The table below gives band gap and effective electron mass for 10 crystals of space group P4/mmm, calculated with PBE using SIESTA 5.4.2. All crystal structures were first relaxed with r2SCAN, and the calculations were then done on those structures. The column with the mean atomic mass was not calculated. It is simply worked out from the chemical formula.

```
crystal     mean atomic mass (u)  band gap (eV)  electron mass (mₑ)
KLaHf2O6                   63.10            3.5                0.58
SrCaZr2O6                  40.61            3.3                0.50
KYHf2O6                    58.10            3.1                0.50
SrCaTi2O6                  31.94            1.9                0.54
Ba2SrTi3O9                 43.32            1.8                0.57
HfPbSO2                    89.95            1.4                0.17
Mg2ScNbO6                  28.25            1.0                0.30
HfSnSO2                    72.25            0.7                0.13
HfGeSO2                    63.04            0.5                0.16
Ba2ZrPbO6                  66.91            0.4                0.19
```

Across the table, a larger effective electron mass tends to go with a larger band gap. Ba2SrTi3O9 and SrCaZr2O6 are an example where the tendency fails: the effective electron mass of Ba2SrTi3O9 is larger (0.57 mₑ against 0.50 mₑ), and still its band gap, 1.8 eV, is smaller than the 3.3 eV found for SrCaZr2O6. The same happens for Ba2ZrPbO6 and HfSnSO2. Although Ba2ZrPbO6 has a larger effective electron mass (0.19 mₑ, against 0.13 mₑ for HfSnSO2), its band gap is smaller, at 0.4 eV compared with 0.7 eV. Take the series HfGeSO2 0.5 eV, HfSnSO2 0.7 eV, HfPbSO2 1.4 eV. One element is replaced by the next one down its group each time, and each step raises the band gap. With effective electron masses of 0.58 mₑ and 0.57 mₑ, KLaHf2O6 and Ba2SrTi3O9 are nearly alike in this respect. Their band gaps, however, are 3.5 eV and 1.8 eV. On average, the band gap is 0.9 eV for the 3 crystals that contain sulfur, and 2.1 eV for the rest.